Calculated effective electron mass and band gap of crystals of three elements

For 10 crystals of three elements, we calculated the effective electron mass and band gap with LAK in VASP, and the results are collected in the table below. Structural relaxation had been carried out beforehand with HSE06. Only the mean atomic mass is derived from the formula, not from the calculations.

| crystal | electron mass (mₑ) | band gap (eV) | mean atomic mass (u) |
|---|---|---|---|
| ZnGeSb2 (I-42d) | 0.025 | 0.341 | 95.4 |
| MgZn2P2 (P-3m1) | 0.238 | 1.156 | 43.4 |
| Mg3Hg2Se5 (I-4m2) | 0.172 | 1.184 | 86.9 |
| MgSiP2 (I-42d) | 0.367 | 1.996 | 28.6 |
| SrAg2S2 (I4_1/amd) | 0.300 | 2.733 | 73.5 |
| Hf2CN4 (P-3m1) | 0.910 | 3.051 | 60.7 |
| Si5SnN8 (Pm) | 0.519 | 3.989 | 26.5 |
| LiTaO3 (R3c) | 1.052 | 4.540 | 47.2 |
| TiSiO4 (P6_3mc) | 2.987 | 4.838 | 23.3 |
| Si2N2O (Cmc2_1) | 0.481 | 5.591 | 20.0 |

Among the crystals listed, the largest band gap is found for Si2N2O, at 5.591 eV, while ZnGeSb2 has the smallest, at 0.341 eV. With few exceptions, the band gap is larger where the effective electron mass is larger. One departure from this trend involves Hf2CN4 and Si2N2O: although the effective electron mass of Hf2CN4 is larger (0.910 mₑ versus 0.481 mₑ), its band gap, 3.051 eV, is smaller than that of Si2N2O, 5.591 eV. Averaged over the 3 crystals that contain oxygen, the band gap is 4.990 eV. The remaining ones average 2.064 eV.